The following table holds 11 crystals that contain gallium together with their mean nearest-neighbour distance, density and formation energy, all calculated by me with PBE in VASP.

| crystal | structure | mean nearest-neighbour distance (Å) | density (g/cm³) | formation energy (eV/atom) |
|---|---|---|---|---|
| GaHF2 | P4/mmm | 1.8149 | 3.5 | -1.62 |
| Al6GaAs7 | R3m | 2.4823 | 3.8 | -0.47 |
| Al2Ga4AsP2N3 | C2 | 2.0876 | 4.5 | -0.42 |
| Al2GaSbN4 | P3m1 | 1.9548 | 4.9 | -0.51 |
| Y5GaN6 | P3m1 | 2.2716 | 5.0 | -1.32 |
| Ga2In2SbAs2P | Pmm2 | 2.5436 | 5.1 | -0.22 |
| ScGaCu2O4 | P312 | 1.9130 | 5.2 | -1.82 |
| Ga6Sb5As | Cm | 2.6244 | 5.3 | -0.18 |
| AlGa2InAs2N2 | Pm | 2.1112 | 5.3 | -0.22 |
| Ga4BiSb3 | P-4m2 | 2.7098 | 5.7 | -0.10 |
| Ga6Sb2As3P | P3m1 | 2.6650 | 6.1 | -0.02 |

The formation energy ranges from -1.82 eV/atom for ScGaCu2O4 up to -0.02 eV/atom for Ga6Sb2As3P. Crystals with a larger mean nearest-neighbour distance mostly have a higher formation energy as well. Not every pair follows this. For Al6GaAs7 the mean nearest-neighbour distance is 2.4823 Å and for AlGa2InAs2N2 it is 2.1112 Å, so Al6GaAs7 has the larger mean nearest-neighbour distance, yet the formation energy of Al6GaAs7, -0.47 eV/atom, is lower than that of AlGa2InAs2N2, -0.22 eV/atom. The mean formation energy is -0.26 eV/atom among the 6 crystals that contain arsenic and -1.07 eV/atom among the others.